# Films that contain phosphorus: ionisation energy and minimum direct gap

The ionisation energy and minimum direct gap given here for 11 films that contain phosphorus are computed values. They come from PBE calculations carried out with Quantum ESPRESSO.

| crystal | crystal structure | film | ionisation energy (eV) | minimum direct gap (eV) |
|---|---|---|---|---|
| Al5As2P3(100) | – | 8 Å, As at the surface | 5.6 | 1.375 |
| BP(110) | – | 11 Å, P at the surface | 5.6 | 1.117 |
| AlGa3BP5(100) | – | 9 Å, B at the surface | 5.5 | 0.950 |
| MgGeP2(110) | I-42d | 8.2 Å | 5.4 | 1.050 |
| GaP(110) | – | 12 Å, P at the surface | 5.3 | 1.754 |
| Al3In2As3P2(11-20) | R3m | 6.2 Å | 5.3 | 0.572 |
| GaInP2(11-20) | R3m | 6.1 Å | 5.3 | 0.819 |
| InP(110) | zinc blende | 10.5 Å | 5.2 | 1.038 |
| AlGa2SbP2(11-20) | P3m1 | 8.1 Å | 5.0 | 1.284 |
| LiP5(100) | Pna2_1 | 15.7 Å | 4.6 | 0.847 |
| BaMg2P2(11-20) | P-3m1 | 11.0 Å | 3.9 | 1.372 |

Of all crystals listed, GaP(110) has the largest minimum direct gap (1.754 eV). Al3In2As3P2(11-20) has the smallest minimum direct gap (0.572 eV). Within this set, the ionisation energy does not follow the minimum direct gap in any evident way. Splitting the table helps here. The 3 crystals that contain indium average 0.810 eV in minimum direct gap, and the rest average 1.219 eV. Al5As2P3(100) and BaMg2P2(11-20) are almost equal in minimum direct gap. They are far apart in ionisation energy: 5.6 eV against 3.9 eV. Their values of minimum direct gap are 1.375 eV and 1.372 eV.